# Calculated volume per atom and longitudinal speed of sound of crystals of three elements

The table below lists the volume per atom and longitudinal speed of sound of 7 crystals of three elements, as calculated with HSE06 in the unnamed code.

```
crystal   structure  volume per atom (Å³)  longitudinal speed of sound (km/s)
Sc3CoCu2      P-3m1                16.486                                5.50
HfTi2C3        Immm                10.861                                8.14
Ta6RhIr        Pm-3                16.907                                5.06
Cd5PbS6        C2/m                21.266                                4.34
Al10WMo        P312                15.162                                7.46
LuTaO4       Cmc2_1                13.094                                4.86
V6CoRh         Pm-3                12.630                                7.34
```

For most entries, a higher longitudinal speed of sound is accompanied by a smaller volume per atom. Sc3CoCu2 and LuTaO4 run against this tendency. Although Sc3CoCu2 has the higher longitudinal speed of sound (5.50 km/s, compared with 4.86 km/s for LuTaO4), its volume per atom of 16.486 Å³ is larger than the 13.094 Å³ of LuTaO4.